# Table of crystals of two elements with their maximum atomic spin moment and degree of spin polarisation near the Fermi level

The following table collects calculated maximum atomic spin moment and degree of spin polarisation near the Fermi level for 9 crystals of two elements. We obtain them with vdW-DF-cx in SIESTA 5.4.2. Before these calculations, the crystal structures were relaxed with PBEsol.

```
crystal   structure  max. spin moment of an atom (μB)  degree of spin polarisation (%)
FePt3    Cu3Au type                              3.14                             40.5
CuRu3    Cu3Au type                              0.40                              9.6
Co4Ni          Immm                              1.59                             71.2
CoCu           C2/m                              1.60                             62.3
CrB2         P6/mmm                              0.63                             57.8
FeCo2          Cmcm                              2.21                             15.4
Fe3Pt    Cu3Au type                              2.60                             38.0
Fe4Ru          Fmmm                              2.39                             15.9
Co3Cu        P4/mmm                              1.54                             69.9
```

We find no clear pattern between the maximum atomic spin moment and the degree of spin polarisation near the Fermi level in these crystals.